Crystals that contain copper, computed formation energy, density and volume per atom

This table covers 10 crystals that contain copper. The columns give formation energy, density and volume per atom, calculated with PET-MAD-S 1.6 in UPET. The mean atomic mass follows directly from the formula. It was not calculated.

```
crystal,structure,formation energy (eV/atom),density (g/cm³),mean atomic mass (u),volume per atom (Å³)
Cu3Bi,Fm-3m,0.319,10.43,99.90,15.900
InCu3,P-3m1,0.215,8.69,76.36,14.596
TiCu,WC type,0.128,6.59,55.71,14.034
Cu6SnSb,Pmm2,0.065,9.03,77.72,14.289
Cu3AsSe4,Pc,-0.146,5.65,72.68,21.373
Hf2Cu,I4/mmm,-0.148,12.65,140.18,18.408
AlCu,P-1,-0.229,5.49,45.26,13.684
Cu3SeS2,P3m1,-0.260,5.09,55.62,18.132
CuInS2,P3m1,-0.581,4.74,60.62,21.240
CdCu6Cl8,Fm-3m,-0.602,4.85,51.82,17.740
```

The density is highest for Hf2Cu (12.65 g/cm³) and lowest for CuInS2 (4.74 g/cm³). Crystals with a higher density mostly have a higher mean atomic mass as well. Compare AlCu and CuInS2. For AlCu, the density is 5.49 g/cm³, for CuInS2 it is 4.74 g/cm³. So the density of AlCu is higher. But the mean atomic mass of AlCu, 45.26 u, is lower than that of CuInS2, 60.62 u. CuInS2 is less dense than AlCu although its atoms are heavier. They take up more room (21.240 Å³ per atom against 13.684 Å³). That is the whole reason, since density is mean atomic mass over volume per atom.